# Density of states near the Fermi level and surface energy for a set of films with (10-10) faces that contain carbon

Listed here are density of states near the Fermi level and surface energy for 10 films with (10-10) faces that contain carbon. They were obtained from calculations with Quantum ESPRESSO at the PBEsol level.

| crystal | crystal structure | film | DOS within 0.2 eV of the Fermi level (states/eV per atom) | surface energy (J/m²) |
|---|---|---|---|---|
| HfTaC2(10-10) | R-3m | 3.7 Å | 0.3 | 3.278 |
| Ga2InTl3C3(10-10) | P-62m | 10.7 Å | 0.2 | 1.045 |
| Ti2CN(10-10) | R-3m | 5.2 Å | 0.6 | 3.897 |
| Si2C(10-10) | P-3m1 | 8.3 Å | 0.3 | 1.393 |
| TiMoC2(10-10) | R-3m | 3.5 Å | 0.6 | 2.992 |
| MoSiC2(10-10) | P6_3mc | 13.4 Å | 0.4 | 1.804 |
| Nb2C(10-10) | CdI2 type | 10.8 Å | 0.7 | 3.347 |
| V2WC3(10-10) | P-62c | 8.5 Å | 0.5 | 3.187 |
| Hf2HC(10-10) | R-3m | 4.7 Å | 0.6 | 2.418 |
| Ta2C(10-10) | CdI2 type | 5.4 Å | 1.0 | 3.846 |

A higher density of states near the Fermi level mostly goes with a higher surface energy in this set. A counterexample is Hf2HC(10-10) against HfTaC2(10-10): its density of states near the Fermi level is higher (0.6 states/eV per atom against 0.3 states/eV per atom), but its surface energy of 2.418 J/m² is lower than the 3.278 J/m² of HfTaC2(10-10).